**Crystals of space group Imma: band gap, volume per atom and density**

Calculations with rev-vdW-DF2, run in CP2K 2026.2, supply the band gap, volume per atom and density of the 11 crystals of space group Imma in the table.

| crystal | band gap (eV) | volume per atom (Å³) | density (g/cm³) |
|---|---|---|---|
| SrHfO3 | 4.018 | 13.7 | 7.6 |
| SrZrO3 | 3.526 | 14.2 | 5.3 |
| Mg2SnO4 | 2.243 | 12.1 | 4.5 |
| SrTiO3 | 1.859 | 12.1 | 5.0 |
| Ca2SnO4 | 1.789 | 15.2 | 4.1 |
| SrSnO3 | 1.448 | 13.9 | 6.1 |
| Zn2SnO4 | 0.652 | 12.1 | 6.1 |
| SiGe2 | 0.430 | 22.7 | 4.2 |
| ZrVW | 0.000 | 17.3 | 10.4 |
| HfSnTe2S2 | 0.000 | 28.1 | 6.1 |
| MoGeS4 | 0.000 | 20.1 | 4.1 |

Down one group of the periodic table, with only one element changing, the band gap rises at each step: SrTiO3 1.859 eV, SrZrO3 3.526 eV, SrHfO3 4.018 eV. As a rule, the crystals with the larger volume per atom show the smaller band gap. One exception involves SrZrO3 and Zn2SnO4. Although SrZrO3 has the larger volume per atom, with 14.2 Å³ against 12.1 Å³, its band gap of 3.526 eV is larger than that of Zn2SnO4, 0.652 eV. SrHfO3 and SrSnO3 have nearly the same volume per atom, 13.7 Å³ and 13.9 Å³, but their band gap differs clearly: 4.018 eV against 1.448 eV.